Crystals of three elements compared by band gap and effective electron mass

For 8 crystals of three elements, the band gap and effective electron mass given here were computed with WC, using SIESTA 5.4.2. Atomic positions and cells were taken from a prior relaxation with HSE06. The mean atomic mass in the table is not a calculated result but follows directly from the chemical formula.

```
crystal   structure  band gap (eV)  mean atomic mass (u)  electron mass (mₑ)
Ba3Lu2O6     I4/mmm            2.4                  78.0                 1.1
LiTaO3          R3c            3.7                  47.2                 1.0
BaTiO3         Amm2            2.3                  46.6                 0.8
NaTaO3          R3c            2.7                  50.4                 0.5
VTlF8          Amm2            1.6                  40.7                 0.5
CdSiP2        I-42d            1.3                  50.6                 0.3
GaAgO2         R-3m            0.6                  52.4                 0.3
ZnSnO3          R3c            1.4                  46.4                 0.2
```

Of the crystals in the table, Ba3Lu2O6 has the largest effective electron mass, at 1.1 mₑ, and ZnSnO3 has the smallest, at 0.2 mₑ. On the whole, the band gap follows the effective electron mass. Where the effective electron mass is larger, the band gap is usually larger too. Not every pair follows it, however. For BaTiO3 the effective electron mass is 0.8 mₑ and for NaTaO3 it is 0.5 mₑ, so BaTiO3 has the larger effective electron mass, but its band gap of 2.3 eV is smaller than the 2.7 eV found for NaTaO3.